This memo covers 10 films with (11-20) faces. For each, mean nearest-neighbour distance, density of states near the Fermi level and work function were calculated with WC, using SIESTA.

| crystal | crystal structure | film | mean nearest-neighbour distance (Å) | DOS within 0.2 eV of the Fermi level (states/eV per atom) | work function (eV) |
|---|---|---|---|---|---|
| Si3C(11-20) | R3m | 4.9 Å | 1.9977 | 0.376 | 4.954 |
| LuScBiSb(11-20) | R3m | 6.4 Å | 2.9121 | 0.544 | 3.880 |
| Si2GeC(11-20) | P3m1 | 3.4 Å | 1.9396 | 0.131 | 4.460 |
| MnBi(11-20) | NiAs type | 8.4 Å | 2.8047 | 0.526 | 4.118 |
| Al2NiAg(11-20) | R-3m | 4.2 Å | 2.5177 | 0.713 | 4.193 |
| NiRu(11-20) | R-3m | 3.9 Å | 2.4063 | 2.029 | 4.186 |
| CuBi(11-20) | NiAs type | 11.1 Å | 2.6647 | 0.482 | 4.252 |
| Bi(11-20) | R-3m | 13.7 Å | 3.0519 | 0.318 | 3.947 |
| ZnSnTeC(11-20) | R3m | 5.7 Å | 2.1115 | 0.377 | 4.473 |
| MgGeSb2(11-20) | P3m1 | 6.6 Å | 2.6815 | 0.751 | 4.748 |

- Knowing the density of states near the Fermi level of a crystal in this table does not help predict its mean nearest-neighbour distance.
- The density of states near the Fermi level of NiRu(11-20) is the highest in the set (2.029 states/eV per atom). The density of states near the Fermi level of Si2GeC(11-20) is the lowest (0.131 states/eV per atom).
- The 3 crystals that contain carbon have a mean density of states near the Fermi level of 0.295 states/eV per atom. The others average 0.766 states/eV per atom.